## Defect formation energy, maximum shift of a host atom and outward shift of the neighbours in a set of point defects in crystals that contain nitrogen

We calculated the defect formation energy, maximum shift of a host atom and outward shift of the neighbours of 11 point defects in crystals that contain nitrogen with MACE-MPA-0 in MACE 0.3.16, and the table collects the results.

| crystal | crystal structure | defect | defect formation energy (eV) | max. shift of a host atom (Å) | mean outward shift of neighbours (Å) |
|---|---|---|---|---|---|
| ZrHf3Nb4N8 | P-6m2 | Hf-on-Nb antisite (site 2 of 2), cell of 32 atoms | −1.5 | 0.013 | 0.0 |
| ScGaN2 | R-3m | Ga-on-Sc antisite, cell of 28 atoms | 3.9 | 0.059 | −0.1 |
| Sc3AlN4 | C2/m | Sc-on-Al antisite, cell of 32 atoms | −1.7 | 0.076 | 0.1 |
| Sc3Ga2InN6 | Cm | Sc-on-Ga antisite (site 1 of 2), cell of 24 atoms | −3.9 | 0.084 | 0.0 |
| TaWN2 | Imm2 | W vacancy, cell of 31 atoms | −0.2 | 0.095 | 0.0 |
| Ti2Mo2CN | I-4m2 | Ti vacancy, cell of 29 atoms | 3.5 | 0.111 | −0.1 |
| ScInN2 | P-3m1 | N vacancy (next to 6 Sc), cell of 35 atoms | 3.7 | 0.141 | 0.1 |
| AlBN2 | R3m | N vacancy (next to 1 B), cell of 27 atoms | 4.3 | 0.166 | 0.1 |
| ZrCdN2 | R-3m | Cd-on-Zr antisite, cell of 28 atoms | 5.8 | 0.169 | 0.2 |
| AlGa2N3 | Cmc2_1 | N vacancy (site 3 of 3), cell of 23 atoms | 3.8 | 0.175 | −0.1 |
| Sc7AlN8 | Cmmm | Sc vacancy (site 2 of 3), cell of 31 atoms | 8.2 | 0.184 | 0.1 |

Comparing any two crystals, the one with the higher defect formation energy usually has the larger maximum shift of a host atom too. The Ga-on-Sc antisite in ScGaN2 and the W vacancy in TaWN2 go against this tendency: the Ga-on-Sc antisite in ScGaN2 has the higher defect formation energy (3.9 eV against −0.2 eV), yet its maximum shift of a host atom, 0.059 Å, is smaller than that of the W vacancy in TaWN2, 0.095 Å. The Hf-on-Nb antisite in ZrHf3Nb4N8 and the Sc-on-Ga antisite in Sc3Ga2InN6 form a further exception: the Hf-on-Nb antisite in ZrHf3Nb4N8 has the higher defect formation energy (−1.5 eV against −3.9 eV), yet its maximum shift of a host atom of 0.013 Å is smaller than the 0.084 Å of the Sc-on-Ga antisite in Sc3Ga2InN6. The defects considered are neutral. Atoms removed or added are exchanged with the pure elements.